Values of shear modulus, elastic constant C33 and transverse speed of sound for 20 crystals that contain bromine are given below. They were computed with UPET using PET-MAD-S 1.6.

| crystal | structure | shear modulus (GPa) | C33 (GPa) | transverse speed of sound (km/s) |
|---|---|---|---|---|
| Zr2Ge2PBr | P4mm | 63.57 | 174 | 3.154 |
| KSr2AsBr2 | P-6m2 | 14.44 | 50 | 1.988 |
| Cs2GeSnBr6 | P4/mmm | 11.47 | 49 | 1.649 |
| CsRbBr2 | R-3m | 6.41 | 17 | 1.358 |
| Cs3Br2Cl | P-6m2 | 5.36 | 25 | 1.230 |
| K2Na3Br5 | I4/mmm | 10.94 | 45 | 1.916 |
| Li4BrN | R-3m | 29.30 | 78 | 3.458 |
| Sr2AsBr | R-3m | 19.76 | 42 | 2.182 |
| Na2InBr2Cl | P3m1 | 10.59 | 35 | 1.736 |
| ThBrN | P4/nmm | 39.08 | 41 | 2.174 |
| Zn3Br4F2 | I4/mmm | 14.46 | 130 | 1.851 |
| K2Na2PBr | P4mm | 8.62 | 22 | 2.020 |
| Mg2AsBr | R3m | 12.64 | 43 | 2.073 |
| CsTlBr2 | P-3m1 | 5.53 | 26 | 1.068 |
| Cs3HBr2 | P-6m2 | 4.16 | 28 | 1.081 |
| LaSc2S4Br | P4/mmm | 15.26 | 75 | 2.236 |
| KHBr2 | I4/mcm | 7.99 | 17 | 1.633 |
| Zn2CdBr4F2 | I4/mmm | 15.61 | 131 | 1.857 |
| Na2LiBr2Cl | P3m1 | 12.38 | 44 | 2.033 |
| Cu2PBr | R3m | 14.70 | 125 | 1.704 |

A higher transverse speed of sound mostly goes with a higher shear modulus. K2Na2PBr and Cu2PBr do not follow this tendency. The transverse speed of sound of K2Na2PBr is higher (2.020 km/s vs. 1.704 km/s), yet its shear modulus is lower than that of Cu2PBr (8.62 GPa vs. 14.70 GPa). Among the crystals listed, transverse speed of sound is highest for Li4BrN and lowest for CsTlBr2, with 3.458 km/s and 1.068 km/s respectively.